### Exercise: effective hole mass and effective electron mass for a set of crystals of 5 elements

The effective hole mass and effective electron mass of 8 crystals of 5 elements appear in the table that follows. They come from calculations with TASK, carried out in GPAW. It should be borne in mind that the atomic positions and cell shapes come from a prior relaxation with HSE06. We should add that the mean atomic mass comes from the formula of each crystal rather than from the calculations.

```
crystal              hole mass (mₑ)  mean atomic mass (u)  electron mass (mₑ)
ZrSiGeSnO8 (I-4m2)            2.597                    37                0.51
MgMnCu4Si2S8 (Pm)             1.022                    40                1.41
MgCuAgSiS4 (I-4)              0.991                    44                0.32
Cu2GePbSe2S2 (C2)             0.788                    79                1.48
HfCd2Cu4SnS8 (Amm2)           0.676                    65                0.28
MgCu2GeSe2S2 (C2)             0.594                    56                0.28
CdCu2GeSe2S2 (C2)             0.419                    67                0.15
CdCuAgSiTe4 (I-4)             0.288                   103                0.13
```

Crystals with a larger effective hole mass tend, on the whole, to have a lower mean atomic mass. This does not hold for every pair. Although the effective hole mass of Cu2GePbSe2S2 (0.788 mₑ) is larger than that of MgCu2GeSe2S2 (0.594 mₑ), the mean atomic mass of Cu2GePbSe2S2 is higher: 79 u against 56 u. Of the crystals listed, 3 contain cadmium. Their mean effective hole mass is 0.461 mₑ, against 1.198 mₑ for the others. The effective hole mass is largest for ZrSiGeSnO8 (2.597 mₑ) and smallest for CdCuAgSiTe4 (0.288 mₑ).

Calculations of this sort leave open whether all of these crystals can be made. Some of them exist only on paper.